Computed outward shift of the neighbours, defect formation energy and density of states near the Fermi level for point defects in crystals that contain thorium

We computed the outward shift of the neighbours, defect formation energy and density of states near the Fermi level of 17 point defects in crystals that contain thorium at the PBEsol level in the unnamed plane-wave code, and the table gathers the values.

```
crystal   crystal structure                                                                        defect  mean outward shift of neighbours (Å)  defect formation energy (eV)  DOS within 0.4 eV of the Fermi level (states/eV per atom)
ThCu2H2              P6/mmm                                                  Cu vacancy, cell of 29 atoms                                 0.233                           0.8                                                       0.45
ThTiB4                 Cmmm                                     B vacancy (site 1 of 3), cell of 23 atoms                                 0.206                           3.1                                                       0.39
ThGaRh                P-62m                   Th-on-Rh antisite (next to 3 Ga and 6 Th), cell of 27 atoms                                 0.133                           4.3                                                       0.68
ThTc2Si2             I4/mmm  Si-on-Tc antisite, +1.6% biaxial strain in the (001) plane, cell of 25 atoms                                 0.093                           0.6                                                       0.76
ThAl4C4                I4/m                                                  Al vacancy, cell of 26 atoms                                 0.088                           6.0                                                       0.40
ThSbTe               P4/nmm                                           Te-on-Th antisite, cell of 24 atoms                                 0.047                           3.4                                                       0.46
ThSi               P6_3/mmc                                                  Th vacancy, cell of 31 atoms                                 0.012                           4.8                                                       0.91
ThPd3              P6_3/mmc                                    Pd vacancy (site 1 of 2), cell of 31 atoms                                -0.016                           2.0                                                       0.27
ThFe2Si2             I4/mmm                                           Fe-on-Th antisite, cell of 25 atoms                                -0.019                           4.7                                                       0.83
Th2Ga                I4/mcm                                                  Th vacancy, cell of 23 atoms                                -0.030                           3.0                                                       1.13
ThSi2              I4_1/amd                                                  Th vacancy, cell of 29 atoms                                -0.036                           4.0                                                       0.66
ThIr2Si2             P4/nmm                                    Ir vacancy (4-fold site), cell of 29 atoms                                -0.060                           2.8                                                       0.54
Th2Cu                I4/mcm                                           Cu-on-Th antisite, cell of 24 atoms                                -0.060                           1.8                                                       1.15
ThNi2           cubic Laves                                                  Th vacancy, cell of 23 atoms                                -0.087                          -0.9                                                       0.74
ThSc3As4              Pm-3m                                                  Th vacancy, cell of 31 atoms                                -0.118                           4.1                                                       0.26
Th2AlH4              I4/mcm                                                   H vacancy, cell of 41 atoms                                -0.128                           0.8                                                       0.33
ThRu2B2                Fddd                                                   B vacancy, cell of 29 atoms                                -0.184                           2.3                                                       0.42
```

In this table, the outward shift of the neighbours shows no clear dependence on the density of states near the Fermi level. The density of states near the Fermi level ranges from 0.26 states/eV per atom for the Th vacancy in ThSc3As4 to 1.15 states/eV per atom for the Cu-on-Th antisite in Th2Cu.

All defects are neutral, and their energies refer to atoms exchanged with the pure elements.